# Crystals of space group P6_3/mmc that contain indium and their volume per atom and density

The volume per atom and density of 7 crystals of space group P6_3/mmc that contain indium follow. They were calculated with SIESTA 5.4.2, using vdW-DF-cx. The mean atomic mass is not a calculated result. It follows from the formula.

| crystal | mean atomic mass (u) | volume per atom (Å³) | density (g/cm³) |
|---|---|---|---|
| InCuO2 | 53 | 14.03 | 6.22 |
| GaInO2 | 54 | 13.01 | 6.91 |
| InTe | 121 | 35.60 | 5.65 |
| InS | 73 | 26.37 | 4.63 |
| InSe | 97 | 29.62 | 5.43 |
| Sc2In | 68 | 22.57 | 5.02 |
| Y2In | 98 | 27.45 | 5.90 |

There is a positive tendency. Where the volume per atom is larger, the mean atomic mass is mostly higher too. An exception: InCuO2 has a larger volume per atom than GaInO2 (14.03 Å³ against 13.01 Å³). Its mean atomic mass is lower all the same (53 u against 54 u).

The volume per atom increases step by step in InS 26.37 Å³, InSe 29.62 Å³, InTe 35.60 Å³. Only one element changes, down the group. The largest volume per atom belongs to InTe, at 35.60 Å³. The smallest volume per atom belongs to GaInO2, at 13.01 Å³.